A table of computed electron affinity and surface energy relative to the bulk and H2 for films with (10-10) faces

Using PBEsol in GPAW 26.7.0, we computed the electron affinity and surface energy relative to the bulk and H2 of 9 films with (10-10) faces. The table summarizes these results.

```
crystal       crystal structure              film  electron affinity (eV)  surface energy against bulk and H2 (J/m²)
SiC(10-10)             wurtzite  13.3 Å, H-capped                     2.5                                       0.00
SnC(10-10)               P6_3mc  12.3 Å, H-capped                     2.9                                      -0.17
SiSn(10-10)               P-3m1  14.7 Å, H-capped                     3.8                                       0.29
SiGe(10-10)            wurtzite  13.5 Å, H-capped                     3.7                                       0.25
Ge(10-10)                   R-3   6.4 Å, H-capped                     3.9                                       0.41
Si(10-10)              P6_3/mmc  10.0 Å, H-capped                     3.8                                       0.19
GeSn(10-10)               P-3m1   3.7 Å, H-capped                     4.0                                       0.29
C(10-10)               P6_3/mmc   8.7 Å, H-capped                     0.8                                      -0.65
SiGe3(10-10)             P6_3mc   6.9 Å, H-capped                     3.6                                       0.28
```

A higher surface energy relative to the bulk and H2 usually goes with a larger electron affinity in this set. The trend does not hold for SiGe3(10-10) and Si(10-10). SiGe3(10-10) has a surface energy relative to the bulk and H2 of 0.28 J/m², which is higher than the 0.19 J/m² of Si(10-10). Its electron affinity of 3.6 eV is still smaller than the 3.8 eV of Si(10-10). The mean surface energy relative to the bulk and H2 is -0.27 J/m² over the 3 crystals that contain carbon. It is 0.28 J/m² over the remaining crystals.